# Computed elastic constant C13, formation energy, Young's modulus and elastic constant C33 for crystals that contain oxygen

The table below lists the calculated elastic constant C13, formation energy, Young's modulus and elastic constant C33 of 9 crystals that contain oxygen. All values were obtained with MACE-MPA-0 in MACE.

| crystal | structure | C13 (GPa) | formation energy (eV/atom) | Young's modulus (GPa) | C33 (GPa) |
|---|---|---|---|---|---|
| Ce2TiO6 | P-3m1 | 161.35 | −3.3336 | 178 | 240.31 |
| HfZnO3 | R-3c | 122.58 | −2.8006 | 225 | 219.69 |
| MgCdGeSnO6 | R3 | 104.12 | −1.8512 | 214 | 252.61 |
| Lu3GaO6 | R3 | 99.39 | −3.3225 | 179 | 207.84 |
| MgHfO3 | P4/mbm | 84.89 | −3.0080 | 142 | 471.37 |
| LaCeO3 | P3m1 | 71.52 | −3.5094 | 76 | 134.14 |
| ZrHfSn2O6 | R3m | 71.27 | −2.6412 | 121 | 146.81 |
| BaSrNbO4 | I4mm | 63.70 | −2.8496 | 84 | 164.84 |
| Na2SO | P31m | 25.80 | −1.1209 | 41 | 90.43 |

In general, the elastic constant C33 is higher where the Young's modulus is higher, although the trend is not strict. The trend does not hold for HfZnO3 and MgHfO3. Although the Young's modulus of HfZnO3, 225 GPa, is higher than that of MgHfO3, 142 GPa, its elastic constant C33 is lower, at 219.69 GPa against 471.37 GPa. Averaged over the 3 crystals that contain hafnium, the elastic constant C33 is 279.29 GPa, compared with 181.69 GPa for the remaining ones.